**Table of crystals that contain strontium with band gaps**

The following table holds band gaps of 9 crystals that contain strontium, as computed with PBEsol+SOC in VASP 6.6.1. Before these calculations, another method, HSE06, relaxes the crystal structures. Mean atomic mass needs no calculation. The formula fixes it.

```
crystal          mean atomic mass (u)  band gap (eV)
Sr3PbO4 (Pm-3m)                    67            0.5
SrReF6 (R-3m)                      48            1.2
SrMnSO6 (P312)                     30            0.8
Sr3NiO4 (Pm-3m)                    48            0.0
BaSr3O4 (Pm-3m)                    58            2.2
Sr3CaO4 (Pm-3m)                    46            3.2
SrMnWO6 (P312)                     47            1.5
SrCrO2 (P4/mmm)                    43            0.0
SrMnTeO6 (P312)                    41            1.2
```

We find no clear link between the mean atomic mass and the band gap for these crystals.